Each row gives the calculated maximum shift of a host atom, gap between filled and empty levels and defect formation energy of one of 11 point defects in crystals that contain selenium (PBEsol, Quantum ESPRESSO).

```
crystal     crystal structure                                               defect  max. shift of a host atom (Å)  gap between filled and empty levels (eV)  defect formation energy (eV)
BeSe              zinc blende                    Se interstitial, cell of 55 atoms                           1.15                                     1.728                          5.76
Pb5SeS4                  R-3m                     S interstitial, cell of 31 atoms                           1.01                                     0.345                          1.32
Cd4Se3S                 P-43m                         Se vacancy, cell of 31 atoms                           0.48                                     1.436                          2.80
MgPbTeSe                  R3m                         Se vacancy, cell of 27 atoms                           0.35                                     0.510                          2.67
Zn2HgTe2Se              I-4m2                         Zn vacancy, cell of 29 atoms                           0.34                                     0.000                          2.04
BaSe                rock salt                     O interstitial, cell of 33 atoms                           0.29                                     1.885                         -1.05
Zn2SeS                   P3m1  Zn vacancy (next to 1 S and 3 Se), cell of 35 atoms                           0.20                                     0.000                          3.20
Zn4HgSe2S3                R3m    Hg-on-Zn antisite (site 4 of 4), cell of 30 atoms                           0.18                                     0.136                          1.32
Cd2TeSe                   R3m                  Te-on-Se antisite, cell of 28 atoms                           0.15                                     0.225                          0.32
Pb2SeS                 P4/mmm                   Se-on-S antisite, cell of 32 atoms                           0.05                                     0.028                          0.00
ZrHfSe4                     –           Hf-on-Zr antisite, sheet, cell of 24 atoms                           0.01                                     0.424                         -0.02
```

In most pairs of crystals, the one with the larger maximum shift of a host atom also has the higher defect formation energy. The trend fails for the S interstitial in Pb5SeS4 against the Zn vacancy in Zn2SeS. With the larger maximum shift of a host atom (1.01 Å against 0.20 Å), the S interstitial in Pb5SeS4 has the lower defect formation energy (1.32 eV against 3.20 eV). The O interstitial in BaSe and the Te-on-Se antisite in Cd2TeSe form one more exception, as the O interstitial in BaSe has the larger maximum shift of a host atom of the two (0.29 Å and 0.15 Å) but a lower defect formation energy (-1.05 eV and 0.32 eV). At the extremes of defect formation energy stand the Se interstitial in BeSe with 5.76 eV and the O interstitial in BaSe with -1.05 eV.

Neutral defects only, and atoms are exchanged with the pure elements.